Table of density of states near the Fermi level and work function for films that contain cobalt

For 15 films that contain cobalt I ran r2SCAN calculations in VASP to get the density of states near the Fermi level and work function. The values are in the table. The crystal structures had been relaxed with PBE before these calculations.

```
crystal         crystal structure    film  DOS within 0.2 eV of the Fermi level (states/eV per atom)  work function (eV)
Al6Co(010)                   Immm   5.6 Å                                                       0.49               4.440
V2CoRuSi2(100)             Pmn2_1   3.7 Å                                                       0.95               4.703
Co2SiGe(100)                 C2/m   5.8 Å                                                       0.70               4.475
ScCoSi(010)                  Pnma   4.0 Å                                                       0.88               3.417
FeCo(110)               CsCl type   6.0 Å                                                       0.60               4.849
In4CoAu(11-20)               R-3m   4.5 Å                                                       0.66               4.122
Co5Ru(001)                   P2/m  12.4 Å                                                       0.84               5.068
TiCoSi(001)                  Pnma   6.9 Å                                                       1.04               3.816
CoTe2(110)                   Pa-3   8.9 Å                                                       0.62               4.790
CoIrSiGe(100)                P2_1  13.9 Å                                                       0.64               4.607
CoNiSi(100)                Pmn2_1   7.4 Å                                                       1.02               4.946
VCoNiSi6(100)                I4mm   7.2 Å                                                       0.43               4.669
CoNiSi2(010)               Pmc2_1  11.6 Å                                                       0.46               4.160
CoPdSi2(100)                 P2_1   4.6 Å                                                       0.52               4.750
CoAuAs2(11-20)              P-3m1   3.8 Å                                                       0.50               4.699
```

The density of states near the Fermi level of TiCoSi(001), 1.04 states/eV per atom, is the highest density of states near the Fermi level here, while that of VCoNiSi6(100), 0.43 states/eV per atom, is the lowest density of states near the Fermi level. I find no clear relation between the density of states near the Fermi level and the work function in this table. The density of states near the Fermi level hardly separates TiCoSi(001) from CoNiSi(100) (1.04 states/eV per atom against 1.02 states/eV per atom), while the work function does: 3.816 eV against 4.946 eV.